**Band gap, mean nearest-neighbour distance and density in crystals of two elements**

For 17 crystals of two elements, we calculated the band gap, mean nearest-neighbour distance and density with rVV10, using the unnamed code. The results are collected in the table that follows.

| crystal | structure | band gap (eV) | mean nearest-neighbour distance (Å) | density (g/cm³) |
|---|---|---|---|---|
| CaB6 | Pm-3m | 0.0 | 1.87 | 2.5 |
| MgO | zinc blende | 3.4 | 1.99 | 2.7 |
| Ti2N | rutile | 0.0 | 2.08 | 4.8 |
| Y2O3 | P-3m1 | 4.1 | 2.29 | 5.4 |
| MnCl2 | P4/mmm | 0.0 | 2.38 | 2.5 |
| GeSe2 | I-42d | 1.0 | 2.42 | 4.6 |
| WS2 | Pnma | 0.0 | 2.44 | 7.2 |
| Si2Te | Cmcm | 0.0 | 2.45 | 3.9 |
| PbP | C2/m | 0.0 | 2.54 | 7.1 |
| Ni3Ge | Cu3Au type | 0.0 | 2.55 | 8.9 |
| ZrSe3 | P2_1/m | 0.2 | 2.59 | 5.5 |
| AlCu | WC type | 0.0 | 2.60 | 5.5 |
| MnIr | P4/mmm | 0.0 | 2.65 | 15.3 |
| WTe2 | R3m | 0.9 | 2.77 | 9.1 |
| PbBr2 | P3m1 | 2.2 | 3.08 | 5.7 |
| Bi2Te3 | R3m | 0.2 | 3.15 | 7.3 |
| SnI2 | CdI2 type | 1.5 | 3.23 | 5.0 |

There is a general tendency in the table for a larger mean nearest-neighbour distance to go along with a higher density. Compare SnI2 and Ni3Ge: the mean nearest-neighbour distance is larger for SnI2 (3.23 Å, against 2.55 Å), while the density is lower (5.0 g/cm³, against 8.9 g/cm³). AlCu and MnIr are a near match in mean nearest-neighbour distance (2.60 Å and 2.65 Å) but not in density, which is 5.5 g/cm³ for AlCu and 15.3 g/cm³ for MnIr.